# Calculated values for crystals of space group Pmn2_1: band gaps

For 10 crystals of space group Pmn2_1, the band gaps were computed with the unnamed plane-wave code using r2SCAN+rVV10. The values are collected in the table below. For the structures themselves, a prior relaxation with PBEsol was used. As for the mean atomic mass, it follows from the formula alone and is not a product of the calculations.

\begin{tabular}{lrr}
\hline
crystal & band gap (eV) & mean atomic mass (u) \\
\hline
CaMgO2 & 3.6 & 24.10 \\
NiPtSiGe & 0.0 & 88.62 \\
CoNiB2 & 0.0 & 34.81 \\
CoAgGe2 & 0.0 & 78.02 \\
CoPtSiGe & 0.0 & 88.68 \\
MgZnO2 & 2.2 & 30.42 \\
MgSnO2 & 1.2 & 43.75 \\
MgCoO2 & 0.9 & 28.81 \\
PdPtSiGe & 0.0 & 100.55 \\
TaCrO4 & 0.7 & 49.49 \\
\hline
\end{tabular}

A larger band gap generally goes along with a lower mean atomic mass in this table. A comparison of TaCrO4 with CoNiB2 runs the other way. With 0.7 eV against 0.0 eV, the band gap of TaCrO4 is larger, while its mean atomic mass, 49.49 u against 34.81 u, is higher. Of the crystals listed, 4 contain magnesium. Their mean band gap is 2.0 eV, against 0.1 eV for the remainder.